### Computed band gap, effective hole mass and effective electron mass for a set of single layers

Using VASP 6.6.1 at the r2SCAN+rVV10 level, we have calculated the band gap, effective hole mass and effective electron mass of 10 single layers. The results are collected in the table below. Structural relaxation was carried out beforehand at the rev-vdW-DF2 level.

```
crystal      band gap (eV)  hole mass (mₑ)  electron mass (mₑ)
BN                     5.2           0.653                 0.9
W2SeS3                 1.9           0.424                 0.4
WMoSeS3                1.9           0.505                 0.4
NiH2O2                 1.8           1.158                 0.7
MnSnP2S6               1.7           0.712                 1.3
CrClO                  1.5           0.856                 1.2
Tl2O                   1.3           0.264                 0.1
ScGeBiTe4              1.0           0.386                 0.5
Sn2BiSb3Te8            0.8           0.164                 0.1
CrSiTe3                0.8           0.226                 0.4
```

Across the table, the effective hole mass spans from 0.164 mₑ in Sn2BiSb3Te8 up to 1.158 mₑ in NiH2O2. In broad terms, the effective electron mass tends to be larger where the effective hole mass is larger. One exception is WMoSeS3 relative to ScGeBiTe4. The effective hole mass is 0.505 mₑ for WMoSeS3 and 0.386 mₑ for ScGeBiTe4, but the effective electron mass of WMoSeS3, 0.4 mₑ, is smaller than the 0.5 mₑ of ScGeBiTe4.